Minimum direct gap and mean nearest-neighbour distance of crystals of four elements

This table gives minimum direct gap and mean nearest-neighbour distance for 9 crystals of four elements. Calculations done in VASP 6.6.1 at the PBEsol+U level.

| crystal | structure | minimum direct gap (eV) | mean nearest-neighbour distance (Å) |
|---|---|---|---|
| KLaTi2O6 | Amm2 | 2.42 | 2.1029 |
| BaSrTi2O6 | Fm-3m | 2.08 | 2.1483 |
| Ba2TiSnO6 | Amm2 | 2.34 | 2.1618 |
| Ba2TiPbO6 | Fm-3m | 1.51 | 2.1929 |
| Zn4CdSe4S | Imm2 | 1.45 | 2.4042 |
| ZnCdSeS | R3m | 0.69 | 2.4212 |
| ZnCdSeS | P3m1 | 0.67 | 2.4304 |
| Mg4CdSe4S | Imm2 | 2.05 | 2.5433 |
| Cd2HgSeS2 | Imm2 | 0.21 | 2.5509 |

Largest value of mean nearest-neighbour distance is for Cd2HgSeS2 (2.5509 Å). Smallest is for KLaTi2O6 (2.1029 Å). As minimum direct gap goes up, mean nearest-neighbour distance mostly goes down. A few rows do not fit. One case that does not fit: Mg4CdSe4S against Zn4CdSe4S. The minimum direct gap of Mg4CdSe4S is larger (2.05 eV against 1.45 eV). Its mean nearest-neighbour distance is larger (2.5433 Å against 2.4042 Å). Whether each of these crystals can be made is open. These calculations don't answer it, and some crystals exist only on paper.